**Results for point defects in crystals that contain oxygen: change in volume per atom and distance to the site's neighbours**

Below are 16 point defects in crystals that contain oxygen with their change in volume per atom and distance to the site's neighbours. All values were calculated with MACE-MPA-0 using MACE 0.3.16.

| crystal | crystal structure | defect | change in volume (%) | mean distance to neighbours (Å) |
|---|---|---|---|---|
| Zn2CdO3 | Imm2 | In-doped, cell of 30 atoms | 2.43 | 2.102 |
| Y2Sc4O9 | R3 | 5.56% N | 0.15 | 2.348 |
| SnO2 | P4_2/mnm | N-doped, cell of 24 atoms | 0.24 | 2.060 |
| Ba2TiNbO6 | P4/mmm | 8.33% Cl | 5.23 | 2.442 |
| SrHfO3 | Cmcm | 4.17% N | 0.05 | 2.052 |
| Al3NO3 | R-3m | C-doped, cell of 28 atoms | 1.06 | 1.901 |
| HfTiO4 | P2_1 | 25% Nb | 1.41 | 2.085 |
| BaSrTi2O6 | Pmm2 | Fe-doped, cell of 40 atoms | -0.14 | 2.045 |
| HfTi2VO8 | Cmm2 | Ga-doped, cell of 24 atoms | 1.56 | 2.019 |
| Ba2TiPbO6 | Fm-3m | F-doped, cell of 30 atoms | 2.05 | 2.302 |
| BaTaO3 | cubic perovskite | 12.5% Nb | 0.23 | 2.104 |
| Zn5CdO6 | P3m1 | 6.67% In | 2.16 | 2.109 |
| GaIn3O6 | R3 | Zn-doped, cell of 40 atoms | -0.84 | 2.206 |
| BaBe3O4 | P-62c | F-doped, cell of 64 atoms | 0.29 | 1.888 |
| BaTiO3 | P4mm | Sr-doped, cell of 40 atoms | -1.12 | 2.838 |
| SrCaO4 | C2 | La-doped, cell of 54 atoms | 2.08 | 2.487 |

The distance to the site's neighbours doesn't follow the change in volume per atom in any obvious pattern across this table. The change in volume per atom ranges from -1.12 % for Sr-doped BaTiO3 up to 5.23 % for Ba2TiNbO6 with 8.33% Cl.